## Calculated distance to the site's neighbours, substitution energy and change in volume per atom of bismuth-doped crystals

For 7 bismuth-doped crystals, the distance to the site's neighbours, substitution energy and change in volume per atom were calculated with r2SCAN using the unnamed code, and the results are collected in the table below.

| crystal | crystal structure | defect | mean distance to neighbours (Å) | substitution energy (eV) | change in volume (%) |
|---|---|---|---|---|---|
| HfTi4N4 | I4/m | Bi-doped, cell of 36 atoms | 2.44 | 8.3 | 3.5 |
| SiC | P6_3mc | Bi-doped, cell of 32 atoms | 2.17 | 7.0 | 4.5 |
| PtN2 | Pa-3 | Bi-doped, cell of 24 atoms | 2.28 | 3.7 | 5.8 |
| SiGe | P-6m2 | Bi-doped, +0.8% biaxial strain in the (0001) plane, cell of 36 atoms | 2.67 | 1.6 | 0.8 |
| CuAgHgSiSe4 | I-4 | Bi-doped, cell of 32 atoms | 2.87 | 0.8 | 1.8 |
| Ir5Sn7 | I4mm | Bi-doped, cell of 36 atoms | 2.77 | 0.7 | 0.6 |
| Si2Ge2SnC | Cm | Bi-doped, cell of 36 atoms | 2.70 | 0.2 | 0.7 |

Bi-doped PtN2 tops the table for change in volume per atom with 5.8 %, while Bi-doped Ir5Sn7 comes last with 0.6 %. Sorting the table by change in volume per atom shows the substitution energy generally increasing as well, with some exceptions. Compare Bi-doped PtN2 with Bi-doped HfTi4N4: the former has the larger change in volume per atom, at 5.8 % against 3.5 %, but its substitution energy of 3.7 eV is lower than the 8.3 eV of Bi-doped HfTi4N4.

Defect energies are given for neutral defects, with atoms exchanged with the pure elements.